### Calculated density of states near the Fermi level, degree of spin polarisation near the Fermi level and maximum atomic spin moment of crystals of four elements

Table 1 lists the density of states near the Fermi level, degree of spin polarisation near the Fermi level and maximum atomic spin moment of 12 crystals of four elements, calculated at the PW91 level with FLEUR MaX-R8.1. Each structure had been relaxed with PBEsol before the present calculations. The mean atomic mass is not a calculated quantity but follows directly from the chemical formula.

| crystal | structure | DOS within 0.2 eV of the Fermi level (states/eV per atom) | degree of spin polarisation (%) | mean atomic mass (u) | max. spin moment of an atom (μB) |
|---|---|---|---|---|---|
| Fe2CoPt2Ru3 | Pmm2 | 1.159 | 4 | 108.00 | 2.68 |
| Fe2CoPt2Ir3 | Pmm2 | 1.033 | 9 | 142.18 | 2.87 |
| AlCoNiRh | I-4m2 | 1.007 | 45 | 61.88 | 1.25 |
| MnFe2Ni2Pt3 | Pmmm | 0.844 | 33 | 108.66 | 3.31 |
| V2SnPbH2 | Pmm2 | 0.807 | 33 | 71.64 | 1.18 |
| MnFe2CoNi4 | Pmmm | 0.806 | 41 | 57.54 | 3.14 |
| TiVCN | P3m1 | 0.795 | 17 | 31.21 | 0.24 |
| TiFe2BiO6 | R3 | 0.730 | 20 | 46.45 | 3.48 |
| Fe2CoNi2Pt3 | Pmmm | 0.618 | 41 | 109.16 | 3.01 |
| CaTiCd4Sb4 | P2/m | 0.409 | 76 | 102.46 | 1.39 |
| La2TiFeO6 | P4/mmm | 0.398 | 61 | 47.75 | 1.33 |
| HfRuPb2O6 | Fm-3m | 0.283 | 92 | 79.00 | 1.22 |

The degree of spin polarisation near the Fermi level ranges from 4 % for Fe2CoPt2Ru3 to 92 % for HfRuPb2O6. There is a clear tendency for the degree of spin polarisation near the Fermi level to be lower in crystals whose density of states near the Fermi level is higher. Exceptions do occur. AlCoNiRh has a higher density of states near the Fermi level than TiFe2BiO6 (1.007 states/eV per atom against 0.730 states/eV per atom), yet its degree of spin polarisation near the Fermi level is higher (45 % against 20 %). Nor does the tendency hold for MnFe2Ni2Pt3 and TiVCN. Here the density of states near the Fermi level of MnFe2Ni2Pt3, 0.844 states/eV per atom, is higher than the 0.795 states/eV per atom of TiVCN, but the corresponding degree of spin polarisation near the Fermi level values are 33 % and 17 %, so the degree of spin polarisation near the Fermi level of MnFe2Ni2Pt3 is higher. For the 4 entries that contain platinum, the mean degree of spin polarisation near the Fermi level is 22 %, against 48 % for the others.